This table contains calculated electron affinity and mean nearest-neighbour distance for 16 films that contain tin. Method: PBE. Code: GPAW.

```
crystal          crystal structure    film  electron affinity (eV)  mean nearest-neighbour distance (Å)
SiSnC2(11-20)                  R3m   6.7 Å                     4.5                               1.9129
GeSnO4(110)                 I4_1md   9.4 Å                     6.4                               1.9149
ZnSnN2(11-20)                  R3m   8.5 Å                     5.0                               2.0081
SnO2(001)                   rutile   9.7 Å                     6.0                               2.0210
Sn3N4(0001)                 P6_3/m   3.5 Å                     4.9                               2.0314
BeSnAs2(11-20)                 R3m   4.0 Å                     4.4                               2.3186
ZnSnAsP(010)                    Cc  12.3 Å                     4.4                               2.4466
CdSnS3(11-20)                  R-3   6.6 Å                     4.8                               2.4839
SnS(010)                      Pnma  10.1 Å                     4.2                               2.5582
GeSnTeS(010)                    Cm   4.2 Å                     3.8                               2.6130
SnPbSeS(11-20)                 R3m   6.4 Å                     3.9                               2.6518
GeSnTeSe(11-20)                R3m   4.2 Å                     3.9                               2.6999
ScSnSe2I(100)                I-4m2   6.8 Å                     4.6                               2.7033
CdSn2Te2Se(010)             P2_1/m   4.4 Å                     4.1                               2.8231
CdSnTe2(11-20)                R-3m   4.4 Å                     4.1                               2.8457
CdSnTe3(11-20)                 R3m   4.4 Å                     4.0                               2.8537
```

A larger electron affinity mostly goes with a smaller mean nearest-neighbour distance in these crystals. The trend does not hold for CdSnTe2(11-20) relative to GeSnTeS(010): electron affinity 4.1 eV against 3.8 eV, mean nearest-neighbour distance 2.8457 Å against 2.6130 Å. The crystal with the larger electron affinity thus has the larger mean nearest-neighbour distance. No crystal in the table exceeds CdSnTe3(11-20) in mean nearest-neighbour distance (2.8537 Å), and none falls below SiSnC2(11-20) (1.9129 Å).